### Crystals that contain zirconium, calculated density of states near the Fermi level, density, mean nearest-neighbour distance and formation energy

For 10 crystals that contain zirconium, the density of states near the Fermi level, density, mean nearest-neighbour distance and formation energy below were calculated with PBEsol using VASP.

| crystal | DOS within 0.2 eV of the Fermi level (states/eV per atom) | density (g/cm³) | mean nearest-neighbour distance (Å) | formation energy (eV/atom) |
|---|---|---|---|---|
| Zr4CN3 (R-3m) | 0.296 | 7.21 | 2.2846 | -1.732 |
| Zr3NbSi4 (Pmmm) | 0.467 | 5.73 | 2.6666 | -0.565 |
| Zr3Ge4Sn2C (Imm2) | 0.339 | 5.38 | 2.4940 | 0.309 |
| ZrNb3WC5 (R3m) | 0.315 | 9.15 | 2.2162 | -0.550 |
| ZrTaW2N4 (R-3m) | 0.480 | 13.71 | 2.1684 | -0.747 |
| ZrW3N4 (C2/m) | 0.485 | 13.73 | 2.1148 | -0.513 |
| Zr4HfN5 (Immm) | 0.302 | 8.70 | 2.2603 | -1.974 |
| Zr2InCoNi (Cmmm) | 0.707 | 8.32 | 2.6256 | -0.490 |
| ZrZn4Sb2P2 (P4/mmm) | 0.239 | 5.74 | 2.5071 | -0.168 |
| Zr4WC5 (R-3m) | 0.238 | 8.32 | 2.2830 | -0.746 |

- The mean nearest-neighbour distance is largest for Zr3NbSi4 and smallest for ZrW3N4, at 2.6666 Å and 2.1148 Å.
- Where the density is higher, the mean nearest-neighbour distance is mostly smaller.
- Zr2InCoNi is an exception: its density is higher than that of Zr3Ge4Sn2C (8.32 g/cm³ against 5.38 g/cm³), yet its mean nearest-neighbour distance is larger (2.6256 Å against 2.4940 Å).

Calculations of this kind do not show whether all of these crystals can be made. Some exist only on paper.